## Calculated mean nearest-neighbour distance and formation energy of crystals that contain magnesium

The table below lists the mean nearest-neighbour distance and formation energy of 14 crystals that contain magnesium, all calculated with PBEsol in VASP 6.6.1.

```
crystal,mean nearest-neighbour distance (Å),formation energy (eV/atom)
MgCd3 (R-3m),3.0026,-0.031
Mg3Bi (Cu3Au type),3.2262,-0.135
MgMnTe2 (P-3m1),2.8892,-0.383
SrMgCuAs2 (P3m1),2.6604,-0.624
MgCd5Se3S3 (P3m1),2.5449,-0.704
Mg6P3Br2Cl (R32),2.6011,-0.826
MgCdSe2 (P3m1),2.5916,-0.886
MgCdSe2 (Pmc2_1),2.5860,-0.887
MgZn2SeS2 (Imm2),2.3727,-0.935
Mg5TeS4 (R-3m),2.6450,-1.306
MgSnO2 (P4/mmm),2.2412,-1.332
Mg4CdO5 (Cm),1.9938,-2.341
Mg5CuO6 (Cmmm),2.0948,-2.438
Mg4ZnO5 (R-3m),2.1056,-2.537
```

In most cases, a crystal whose mean nearest-neighbour distance is larger also has a higher formation energy. Compare Mg5TeS4 with MgCd5Se3S3. Although Mg5TeS4 has the larger mean nearest-neighbour distance of the two (2.6450 Å and 2.5449 Å), its formation energy of -1.306 eV/atom is lower than the -0.704 eV/atom of MgCd5Se3S3. The formation energy ranges from -2.537 eV/atom for Mg4ZnO5 up to -0.031 eV/atom for MgCd3.